## Elastic constant C33, longitudinal speed of sound, elastic constant C13 and transverse speed of sound for a set of crystals of four elements

In this exercise we examine 9 crystals of four elements. The table reports their elastic constant C33, longitudinal speed of sound, elastic constant C13 and transverse speed of sound, each calculated with Stillinger-Weber as implemented in LAMMPS 22 Jul 2025.

```
crystal,structure,C33 (GPa),longitudinal speed of sound (km/s),C13 (GPa),transverse speed of sound (km/s)
Zn3CdSeS3,R3m,141,5.4,53.50,2.84
Zn2Cd3HgS6,P3m1,132,4.9,47.45,2.66
Cd8TeSe3S4,P3m1,107,4.3,30.69,2.48
Cd8TeSe4S3,P3m1,104,4.2,29.91,2.44
Zn5HgTe3S3,P3m1,115,4.8,53.49,2.41
Zn2Cd4Se5S,P3m1,100,4.3,33.12,2.41
Zn2CdHgS4,P-42m,102,4.6,56.46,2.27
Cd3Hg2Te3Se2,R3m,78,3.3,30.20,1.72
CdHg5Te3S3,P3m1,84,3.1,37.80,1.52
```

In most cases, the crystals whose elastic constant C13 is higher are also those whose longitudinal speed of sound is higher. The tendency does not hold in every case. Compare Zn2CdHgS4 and Zn2Cd3HgS6: the former has the higher elastic constant C13 (56.46 GPa against 47.45 GPa), but its longitudinal speed of sound is lower (4.6 km/s against 4.9 km/s). CdHg5Te3S3 and Cd8TeSe3S4 provide another counterexample. With 37.80 GPa against 30.69 GPa, CdHg5Te3S3 has the higher elastic constant C13 of the two, but its longitudinal speed of sound, 3.1 km/s, is lower than the value of 4.3 km/s for Cd8TeSe3S4. Averaged over the 5 crystals that contain zinc, the elastic constant C13 is 48.80 GPa. For the remaining crystals the mean is 32.15 GPa.